### Results for crystals of space group P-1: band gap, density and effective electron mass

For 8 crystals of space group P-1, the table reports the band gap, density and effective electron mass as calculated with r2SCAN in VASP.

| crystal | band gap (eV) | density (g/cm³) | electron mass (mₑ) |
|---|---|---|---|
| Li2W2O7 | 3.9 | 6.01 | 3.6 |
| ScV2GaO8 | 2.3 | 4.67 | 2.7 |
| LaYH2O4 | 4.4 | 5.02 | 0.6 |
| ZrHfGe2O8 | 3.2 | 6.88 | 0.5 |
| ZrHfSn2O8 | 3.3 | 7.08 | 0.4 |
| Ba4Zr3HfS12 | 1.4 | 4.61 | 0.3 |
| Na4Ag5P3 | 0.6 | 3.12 | 0.3 |
| Ga8GeSnO16 | 2.8 | 5.69 | 0.3 |

The band gap and the density mostly rise together: a larger band gap usually comes with a higher density. Against the trend, the density of LaYH2O4 is lower than that of ZrHfGe2O8, 5.02 g/cm³ against 6.88 g/cm³, although its band gap is larger, 4.4 eV against 3.2 eV.

ZrHfSn2O8 shows the highest density in the table, at 7.08 g/cm³, while Na4Ag5P3 shows the lowest density, at 3.12 g/cm³. Among the crystals that contain zirconium, 3 in number, the density averages 6.19 g/cm³. Among the rest it averages 4.90 g/cm³.